**Calculated substitution energy and density of states near the Fermi level for scandium-doped crystals**

The values in this table are substitution energy and density of states near the Fermi level for 16 scandium-doped crystals, calculated in GPAW 26.7.0 at the PBEsol level.

<table>
<tr><th>crystal</th><th>crystal structure</th><th>defect</th><th>substitution energy (eV)</th><th>DOS within 0.4 eV of the Fermi level (states/eV per atom)</th></tr>
<tr><td>Ta3WMo3</td><td>R3m</td><td>Sc-doped, −2.25% biaxial strain in the (0001) plane, cell of 28 atoms</td><td>0.9</td><td>0.56</td></tr>
<tr><td>Ta</td><td>bcc</td><td>Sc-doped, cell of 32 atoms</td><td>0.8</td><td>1.29</td></tr>
<tr><td>Ta3Nb2VC3</td><td>P3m1</td><td>Sc-doped, cell of 36 atoms</td><td>0.6</td><td>0.48</td></tr>
<tr><td>Zr2Si</td><td>I4/mcm</td><td>Sc-doped, cell of 24 atoms</td><td>0.4</td><td>0.63</td></tr>
<tr><td>ZrTiSi2Ge2</td><td>P2</td><td>Sc-doped, cell of 24 atoms</td><td>0.4</td><td>0.39</td></tr>
<tr><td>TaCo6Mo</td><td>P4/mmm</td><td>Sc-doped, cell of 32 atoms</td><td>0.3</td><td>0.99</td></tr>
<tr><td>ZrGa3</td><td>I4/mmm</td><td>Sc-doped, cell of 36 atoms</td><td>0.2</td><td>0.31</td></tr>
<tr><td>HfAl2</td><td>P6_3/mmc</td><td>Sc-doped, cell of 36 atoms</td><td>0.0</td><td>0.37</td></tr>
<tr><td>ZrAg</td><td>R-3m</td><td>Sc-doped, cell of 32 atoms</td><td>0.0</td><td>0.93</td></tr>
<tr><td>ZrFe2</td><td>I4_1/amd</td><td>Sc-doped, −1.5% biaxial strain in the (001) plane, cell of 24 atoms</td><td>0.0</td><td>0.94</td></tr>
<tr><td>Ti3PtSi4</td><td>Pm</td><td>Sc-doped, cell of 32 atoms</td><td>0.0</td><td>0.59</td></tr>
<tr><td>Ti2Al9W</td><td>P4/mmm</td><td>Sc-doped, cell of 24 atoms</td><td>-0.3</td><td>0.57</td></tr>
<tr><td>TiNbCo4</td><td>F-43m</td><td>Sc-doped, cell of 24 atoms</td><td>-0.4</td><td>1.40</td></tr>
<tr><td>CaTaFe4</td><td>F-43m</td><td>Sc-doped, cell of 24 atoms</td><td>-0.6</td><td>0.84</td></tr>
<tr><td>VSiC2</td><td>R3m</td><td>Sc-doped, cell of 28 atoms</td><td>-0.7</td><td>0.41</td></tr>
<tr><td>NbCu</td><td>NiAs type</td><td>Sc-doped, cell of 32 atoms</td><td>-1.1</td><td>0.87</td></tr>
</table>

For these crystals, knowing the substitution energy does not help much in guessing the density of states near the Fermi level. The mean density of states near the Fermi level is 0.51 states/eV per atom for the 4 crystals that contain silicon and 0.80 states/eV per atom for all the others. The defects are neutral, and their energies are for atoms exchanged with the pure elements.